Calculations with PBEsol in Quantum ESPRESSO 7.5 were carried out for 11 point defects in crystals that contain oxygen. The table gives the resulting gap between filled and empty levels and defect formation energy.

| crystal | crystal structure | defect | gap between filled and empty levels (eV) | defect formation energy (eV) |
|---|---|---|---|---|
| Y2Mn2O7 | Fd-3m | Mn vacancy, cell of 43 atoms | 0.000 | 9.8 |
| Si3GeO8 | P-4 | Si vacancy (site 2 of 2), cell of 23 atoms | 0.234 | 16.7 |
| Zn2CdO3 | P6_3mc | O vacancy (next to 1 Cd and 3 Zn), cell of 35 atoms | 0.492 | 3.3 |
| InGaZnO4 | R3m | In vacancy, cell of 27 atoms | 0.000 | 8.7 |
| Li8TiO6 | P6_3cm | O vacancy (next to 4 Li and 1 Ti), cell of 29 atoms | 1.366 | 6.4 |
| Ga3InO6 | Cm | O vacancy (site 6 of 6), cell of 29 atoms | 1.870 | 4.4 |
| AlGaO3 | Cm | Al-on-Ga antisite (6-fold site), cell of 30 atoms | 3.267 | -2.9 |
| Zn2GeO4 | I-42d | Zn vacancy, cell of 27 atoms | 0.000 | 6.5 |
| SiPb6O8 | P6_3mc | Si-on-Pb antisite (site 1 of 2), cell of 30 atoms | 1.342 | -0.9 |
| Li14P2N6O3 | P-3 | O interstitial, cell of 26 atoms | 3.823 | -0.9 |
| TaNbO5 | Pmc2_1 | O vacancy (next to 1 Nb and 1 Ta), cell of 27 atoms | 0.128 | 5.5 |

Of the crystals in the table, 3 contain zinc. Their mean gap between filled and empty levels is 0.164 eV, while that of the other crystals is 1.504 eV. A larger gap between filled and empty levels generally goes together with a lower defect formation energy in this table. The tendency does not hold for the Si vacancy in Si3GeO8 and the Zn vacancy in Zn2GeO4. Although the gap between filled and empty levels of the Si vacancy in Si3GeO8 is larger (0.234 eV, compared with 0.000 eV), its defect formation energy of 16.7 eV is higher than the 6.5 eV of the Zn vacancy in Zn2GeO4. The defects are neutral, and their energies refer to atoms exchanged with the pure elements.